## Calculated volume per atom, density of states near the Fermi level and density of crystals that contain carbon

The table lists the calculated volume per atom, density of states near the Fermi level and density of 8 crystals that contain carbon, obtained with LAK in VASP 6.6.1.

| crystal | structure | volume per atom (Å³) | DOS within 0.2 eV of the Fermi level (states/eV per atom) | density (g/cm³) |
|---|---|---|---|---|
| HfTa2MoC4 | R3m | 11.4 | 0.31 | 12.4 |
| TaNb3CN3 | Pmm2 | 11.3 | 0.38 | 9.5 |
| Hf4CN3 | Pm-3m | 12.0 | 0.25 | 13.3 |
| TiNbW2C4 | Pmm2 | 11.1 | 0.50 | 10.4 |
| V4CN3 | Cmmm | 9.0 | 0.73 | 6.0 |
| VWPC | R3m | 12.3 | 0.49 | 9.4 |
| Zr3CN | R3c | 15.4 | 0.73 | 6.5 |
| HfAlC2 | R-3m | 11.3 | 0.51 | 8.4 |

The data show no clear connection between the density of states near the Fermi level and the volume per atom. In the table, the largest volume per atom belongs to Zr3CN (15.4 Å³) and the smallest volume per atom to V4CN3 (9.0 Å³).